Crystals that contain indium compared by Fermi velocity and density of states near the Fermi level

This table collects 15 crystals that contain indium together with their Fermi velocity and density of states near the Fermi level. The values come from calculations with LDA, run in FLEUR MaX-R8.1. Keep in mind that the structures were first relaxed with PBEsol, and only then were the values calculated with another method. The mean atomic mass in the table is not a result of the calculations. It follows directly from the chemical formula.

| crystal | structure | mean atomic mass (u) | mean Fermi velocity (×10⁵ m/s) | DOS within 0.2 eV of the Fermi level (states/eV per atom) |
|---|---|---|---|---|
| LiIn2Pt | Heusler | 108 | 10.85 | 0.25 |
| LiInAg2 | Heusler | 84 | 12.54 | 0.27 |
| LiIn2Ir | Heusler | 107 | 8.91 | 0.37 |
| Li2InPd | F-43m | 59 | 8.87 | 0.37 |
| GaIn2 | CdI2 type | 100 | 13.19 | 0.38 |
| MgIn2 | C2/m | 85 | 11.54 | 0.41 |
| In2SbAs | P-4m2 | 107 | 9.60 | 0.41 |
| InPd3 | I4/mmm | 109 | 6.28 | 0.42 |
| LuInPd2 | Heusler | 126 | 7.37 | 0.46 |
| InSi | I-4m2 | 71 | 10.46 | 0.47 |
| InSe | rock salt | 97 | 8.92 | 0.48 |
| YInPd2 | Heusler | 104 | 6.68 | 0.50 |
| LaGaIn | P-6m2 | 108 | 4.80 | 0.57 |
| CrInCuRu | P4mm | 83 | 2.02 | 1.26 |
| Sc3In | Cu3Au type | 62 | 1.79 | 1.75 |

The density of states near the Fermi level runs from 0.25 states/eV per atom for LiIn2Pt up to 1.75 states/eV per atom for Sc3In. There is a tendency here: a higher Fermi velocity usually goes along with a lower density of states near the Fermi level. The trend is not followed by InSi and Li2InPd. The Fermi velocity of InSi is higher (10.46 ×10⁵ m/s, against 8.87 ×10⁵ m/s for Li2InPd), while the density of states near the Fermi level of InSi, at 0.47 states/eV per atom, is higher than the 0.37 states/eV per atom of Li2InPd. A further exception shows up when we compare GaIn2 with LiIn2Pt. Even though GaIn2 has the higher Fermi velocity of the two (13.19 ×10⁵ m/s versus 10.85 ×10⁵ m/s), the density of states near the Fermi level of GaIn2 is higher, with 0.38 states/eV per atom while LiIn2Pt reaches 0.25 states/eV per atom.